Calculated maximum atomic spin moment and gap between filled and empty levels across point defects in crystals that contain palladium

We run VASP with PBE on 8 point defects in crystals that contain palladium and report their calculated maximum atomic spin moment and gap between filled and empty levels in the table.

| crystal | crystal structure | defect | max. spin moment of an atom (μB) | gap between filled and empty levels (eV) |
|---|---|---|---|---|
| Li2PdO2 | Immm | N-doped, cell of 45 atoms | 0.34 | 0.549 |
| BaPdF4 | I4/mcm | H interstitial, cell of 25 atoms | 0.84 | 0.502 |
| PdSeO3 | – | Se vacancy, sheet, cell of 19 atoms | 0.43 | 0.404 |
| K2PdBr4 | P4/mmm | Se-doped, cell of 28 atoms | 0.39 | 0.135 |
| Rb2PdC2 | P-3m1 | P-doped, −0.75% biaxial strain in the (0001) plane, cell of 30 atoms | 0.12 | 0.000 |
| K2PdCl6 | Fm-3m | 4.17% S | 0.51 | 0.000 |
| Cs4PdPtC4 | P-3m1 | Co-doped, cell of 40 atoms | 1.11 | 0.000 |
| BaNaPdH3 | P6_3/mmc | Ca-doped, cell of 36 atoms | 0.07 | 0.000 |

We find no clear link between the maximum atomic spin moment and the gap between filled and empty levels in this set.